The table lists the formation energy, volume per atom, density and band gap of 10 crystals that contain oxygen, calculated with PBEsol in GPAW 26.7.0.

<table>
<tr><th>crystal</th><th>formation energy (eV/atom)</th><th>volume per atom (Å³)</th><th>density (g/cm³)</th><th>band gap (eV)</th></tr>
<tr><td>Zn3CdO4 (Pm-3m)</td><td>-1.1941</td><td>10.649</td><td>7.26</td><td>0.000</td></tr>
<tr><td>HfSiGe2O8 (Immm)</td><td>-2.3368</td><td>9.938</td><td>6.68</td><td>2.215</td></tr>
<tr><td>BaZrB2O6 (R-3)</td><td>-2.9949</td><td>12.980</td><td>4.43</td><td>4.319</td></tr>
<tr><td>AlInO3 (R3m)</td><td>-2.3150</td><td>10.948</td><td>5.76</td><td>2.177</td></tr>
<tr><td>La2AlNiO6 (P4/mmm)</td><td>-2.7929</td><td>10.833</td><td>7.04</td><td>0.000</td></tr>
<tr><td>TiNiO3 (R-3)</td><td>-2.1112</td><td>9.826</td><td>5.22</td><td>0.800</td></tr>
<tr><td>Mg4HfSnO8 (P2/m)</td><td>-2.6650</td><td>11.236</td><td>5.51</td><td>3.531</td></tr>
<tr><td>V2GePbO6 (Fm-3m)</td><td>-1.7770</td><td>11.075</td><td>7.16</td><td>0.000</td></tr>
<tr><td>HfVO4 (Pmn2_1)</td><td>-2.8607</td><td>12.522</td><td>6.49</td><td>0.000</td></tr>
<tr><td>CaPbC2O6 (R-3)</td><td>-1.8824</td><td>13.301</td><td>4.59</td><td>4.009</td></tr>
</table>

Where the band gap is larger, the density is mostly lower. The tendency does not hold between HfSiGe2O8 and TiNiO3: the band gap is 2.215 eV for HfSiGe2O8 and 0.800 eV for TiNiO3, but the density is 6.68 g/cm³ for HfSiGe2O8 and 5.22 g/cm³ for TiNiO3, so HfSiGe2O8 has the higher density.